# Crystals that contain gadolinium compared by net spin moment per atom and band gap

Calculations with HSE06 in the unnamed plane-wave code give the net spin moment per atom and band gap of the 11 crystals that contain gadolinium collected in the table. Before these calculations, the structures were relaxed with PBEsol. The mean atomic mass needs no calculation of this kind, since it follows from the formula alone.

```
crystal                net moment per atom (μB)  band gap (eV)  mean atomic mass (u)
GdY3Ga4O12 (Pm)                            0.35            5.8                  44.7
GdY3Al4O12 (Pm)                            0.35            7.3                  36.2
CeGdCuO4 (Cmcm)                            1.08            0.0                  60.7
GdNbO4 (I4_1/a)                            1.17            5.5                  52.4
Gd2Ti2O7 (Fd-3m)                           1.27            4.4                  47.5
GdGaO3 (C2/m)                              1.40            4.3                  55.0
LiGdSe2 (R-3m)                             1.75            1.8                  80.5
Gd2CuO4 (I4/mmm)                           2.00            0.0                  63.1
Gd2I2NCl (P-4m2)                           2.33            1.0                 103.0
GdNiSb (half-Heusler)                      2.33            0.3                 112.6
Gd2SeO2 (P-3m1)                            2.80            3.1                  85.1
```

- The mean band gap is 3.8 eV for the 8 crystals that contain oxygen and 1.0 eV for the rest of the table.
- On the whole, the band gap is smaller where the mean atomic mass is higher, though the tendency is not without exceptions.
- An exception is Gd2SeO2: its mean atomic mass is higher than that of CeGdCuO4 (85.1 u against 60.7 u), yet its band gap is larger (3.1 eV against 0.0 eV).